Computed volume per atom and density of crystals of space group I-42m

The table below lists the volume per atom and density of 10 crystals of space group I-42m, calculated with PBEsol+U in VASP. The mean atomic mass is given by the formula alone, so it is not a calculated result.

| crystal | volume per atom (Å³) | mean atomic mass (u) | density (g/cm³) |
|---|---|---|---|
| Mg2AlCuTe4 | 30.08 | 81.2 | 4.5 |
| CdCu2GeSe4 | 22.67 | 78.5 | 5.7 |
| Cu2ZnSnSe4 | 22.56 | 78.4 | 5.8 |
| HfZnCu2S4 | 19.05 | 62.4 | 5.4 |
| Mg2ZnHgS4 | 22.13 | 55.4 | 4.2 |
| AlCd2AgO4 | 14.28 | 53.0 | 6.2 |
| Cu2SnO4 | 12.05 | 44.3 | 6.1 |
| Cu2GeO4 | 11.38 | 37.7 | 5.5 |
| Be3HgO4 | 8.99 | 36.5 | 6.7 |
| Be3CdO4 | 8.75 | 25.4 | 4.8 |

Crystals with a higher mean atomic mass mostly have a larger volume per atom as well. Compare HfZnCu2S4 and Mg2ZnHgS4: the mean atomic mass is higher for HfZnCu2S4 (62.4 u, against 55.4 u), but the volume per atom is smaller (19.05 Å³, against 22.13 Å³). Mg2AlCuTe4 has the largest volume per atom in the table, 30.08 Å³, and Be3CdO4 the smallest, 8.75 Å³. On average, the volume per atom is 11.09 Å³ for the 5 crystals that contain oxygen and 23.30 Å³ for the remaining ones. These results don't settle whether the crystals can be made. Some of them exist only on paper.